# Table of volume per atom and density for crystals that contain lithium

For this table I ran SIESTA 5.4.2 with PBE on 13 crystals that contain lithium and took their volume per atom and density from the output. Keep in mind that the mean atomic mass is not a computed result. It is fixed by the composition.

```json
[
  {"crystal": "Li3BN2 (I4_1/amd)", "volume per atom (Å³)": 9.6, "mean atomic mass (u)": 9.94, "density (g/cm³)": 1.7},
  {"crystal": "LiAl2Pd (Heusler)", "volume per atom (Å³)": 14.4, "mean atomic mass (u)": 41.83, "density (g/cm³)": 4.8},
  {"crystal": "LiMg (P-3m1)", "volume per atom (Å³)": 21.4, "mean atomic mass (u)": 15.62, "density (g/cm³)": 1.2},
  {"crystal": "LiLaBi2 (P4/nmm)", "volume per atom (Å³)": 28.8, "mean atomic mass (u)": 140.95, "density (g/cm³)": 8.1},
  {"crystal": "Li3Au (P4/mmm)", "volume per atom (Å³)": 19.7, "mean atomic mass (u)": 54.45, "density (g/cm³)": 4.6},
  {"crystal": "LiZr (CsCl type)", "volume per atom (Å³)": 19.0, "mean atomic mass (u)": 49.08, "density (g/cm³)": 4.3},
  {"crystal": "LiNb (CsCl type)", "volume per atom (Å³)": 15.4, "mean atomic mass (u)": 49.92, "density (g/cm³)": 5.4},
  {"crystal": "Li4NbO4 (I4/m)", "volume per atom (Å³)": 11.1, "mean atomic mass (u)": 20.52, "density (g/cm³)": 3.1},
  {"crystal": "KLiNb2O6 (R32)", "volume per atom (Å³)": 12.4, "mean atomic mass (u)": 32.78, "density (g/cm³)": 4.4},
  {"crystal": "NaLiNbO2 (Cm)", "volume per atom (Å³)": 13.0, "mean atomic mass (u)": 30.97, "density (g/cm³)": 3.9},
  {"crystal": "LiF (wurtzite)", "volume per atom (Å³)": 10.6, "mean atomic mass (u)": 12.97, "density (g/cm³)": 2.0},
  {"crystal": "LiTaF3 (P6_3/mmc)", "volume per atom (Å³)": 18.1, "mean atomic mass (u)": 48.98, "density (g/cm³)": 4.5},
  {"crystal": "Li2NbAgO4 (P-6m2)", "volume per atom (Å³)": 13.4, "mean atomic mass (u)": 34.83, "density (g/cm³)": 4.3}
]
```

LiLaBi2 comes out on top in volume per atom at 28.8 Å³, while Li3BN2 sits at the bottom with 9.6 Å³. As far as I can see, mean atomic mass and volume per atom tend to rise together here. One case that goes against this is LiAl2Pd and LiMg: LiAl2Pd has the higher mean atomic mass of the two (41.83 u against 15.62 u), yet its volume per atom of 14.4 Å³ is smaller than the 21.4 Å³ of LiMg. The 4 crystals that contain oxygen have a mean volume per atom of 12.5 Å³. For the others it is 17.4 Å³.

As usual for PBE, the volumes are likely slightly larger than measured and the densities slightly too low.